For 9 crystals of space group P3m1 that contain phosphorus, the density, minimum direct gap, effective hole mass and lattice parameter a were calculated with PBEsol using Quantum ESPRESSO, and the table gives the results.

```
crystal	density (g/cm³)	minimum direct gap (eV)	hole mass (mₑ)	a (Å)
InB2PN2	4.9	0.342	0.318	3.122
Ga3AsP2	4.6	1.180	0.163	3.898
GaBPN	4.4	0.446	0.393	3.179
CaMg2BiP	4.3	0.610	0.202	4.471
AlGaAsP	3.9	1.149	0.205	3.933
AlGa5P6	3.9	1.373	0.277	3.836
Al6As5P	3.5	1.921	0.256	3.991
Al2InP3	3.3	1.827	0.295	3.959
CaMg2AsP	2.9	1.958	0.292	4.275
```

Where the density is higher, the minimum direct gap is usually smaller. The tendency fails for Ga3AsP2 and CaMg2BiP. Although Ga3AsP2 has the higher density, 4.6 g/cm³ against 4.3 g/cm³, its minimum direct gap of 1.180 eV is larger than the 0.610 eV of CaMg2BiP. CaMg2AsP has the largest minimum direct gap, 1.958 eV, while InB2PN2 has the smallest, 0.342 eV.